**Crystals that contain zirconium: minimum direct gaps**

Calculations with PBE in CP2K provided the minimum direct gaps for the 9 crystals that contain zirconium in the following table. All calculations use structures relaxed beforehand with PBEsol. The mean atomic mass is not a result of the calculations but follows directly from the formula.

| crystal | structure | minimum direct gap (eV) | mean atomic mass (u) |
|---|---|---|---|
| Zr2HfSiO8 | Pm | 2.882 | 43.08 |
| ZrTiPb2O6 | Fm-3m | 2.453 | 64.95 |
| Ba2ZrTiO6 | P4mm | 2.484 | 50.97 |
| ZrTiO4 | I4_1/a | 3.323 | 33.85 |
| ZrGeO4 | I4_1/a | 4.028 | 37.98 |
| SrZrO3 | I4/mcm | 3.798 | 45.37 |
| BaZr2PbO6 | I4mm | 3.450 | 62.30 |
| KZr2BiO6 | P4/mmm | 2.561 | 52.65 |
| ZrTiPb2O6 | Pmm2 | 2.224 | 64.95 |

- Crystals with a larger minimum direct gap mostly have a lower mean atomic mass.
- Compared with ZrTiO4, SrZrO3 has the larger minimum direct gap (3.798 eV against 3.323 eV), but its mean atomic mass, 45.37 u, is higher than the 33.85 u of ZrTiO4.
- Split by whether they contain titanium, the crystals give mean values of minimum direct gap of 2.621 eV for the 4 that do and 3.344 eV for those that do not.
- With almost equal minimum direct gap, 2.453 eV for ZrTiPb2O6 (Fm-3m) and 2.484 eV for Ba2ZrTiO6, the two differ clearly in mean atomic mass: 64.95 u against 50.97 u.